This table gives calculated Fermi velocity and volume per atom for 11 crystals of two elements. All values come from r2SCAN+D3(BJ) calculations that we run in VASP.

| crystal | structure | mean Fermi velocity (×10⁵ m/s) | volume per atom (Å³) |
|---|---|---|---|
| ScCl | R-3m | 1.114 | 23.20 |
| NiS2 | CdI2 type | 4.072 | 15.37 |
| YCl | CsCl type | 8.975 | 20.20 |
| LuH2 | fluorite | 7.699 | 10.33 |
| BaSi2 | P6/mmm | 5.890 | 24.77 |
| HBr | rock salt | 3.790 | 14.17 |
| AsTe | zinc blende | 7.198 | 35.03 |
| RuSe2 | CdI2 type | 2.894 | 19.26 |
| MoN | WC type | 6.517 | 10.02 |
| CuO2 | R-3m | 2.260 | 9.67 |
| BiS2 | CdI2 type | 4.919 | 23.59 |

AsTe has the largest volume per atom in the table (35.03 Å³), and CuO2 has the smallest volume per atom (9.67 Å³). For this set of crystals, knowing the volume per atom tells us little about the Fermi velocity. The volume per atom is almost the same for ScCl (23.20 Å³) and BiS2 (23.59 Å³). Their Fermi velocities, 1.114 ×10⁵ m/s and 4.919 ×10⁵ m/s, are clearly different.